For 10 crystals that contain silver, the density, formation energy and density of states near the Fermi level were calculated with AM05 in SIESTA 5.4.2 and are given in the table. Unlike the other columns, the mean atomic mass needs no calculation beyond the formula.

| crystal | structure | density (g/cm³) | formation energy (eV/atom) | mean atomic mass (u) | DOS within 0.2 eV of the Fermi level (states/eV per atom) |
|---|---|---|---|---|---|
| Mg3Ag2P2S | P4/mmm | 4.4 | -0.487 | 47.8 | 0.363 |
| ZrAlAg | Imma | 7.0 | -0.321 | 75.4 | 1.192 |
| SrAg5 | P6/mmm | 8.2 | -0.183 | 104.5 | 0.397 |
| Cu4AgS4 | P-3m1 | 5.5 | -0.134 | 54.5 | 0.249 |
| Li3Ag | Fm-3m | 3.3 | -0.118 | 32.2 | 0.372 |
| MgAg | R-3m | 6.0 | -0.116 | 66.1 | 0.307 |
| Al2CuAg2 | Immm | 7.3 | -0.029 | 66.7 | 0.286 |
| Cu2AgGe | Heusler | 9.1 | 0.091 | 76.9 | 0.226 |
| Ag6SeC | P-6m2 | 9.0 | 0.676 | 92.3 | 0.279 |
| AgRu | CsCl type | 11.6 | 0.897 | 104.5 | 1.484 |

Knowing the density of states near the Fermi level of a crystal in this table says little about its mean atomic mass. Of all entries, AgRu has the highest density of states near the Fermi level, at 1.484 states/eV per atom, and Cu2AgGe the lowest, at 0.226 states/eV per atom.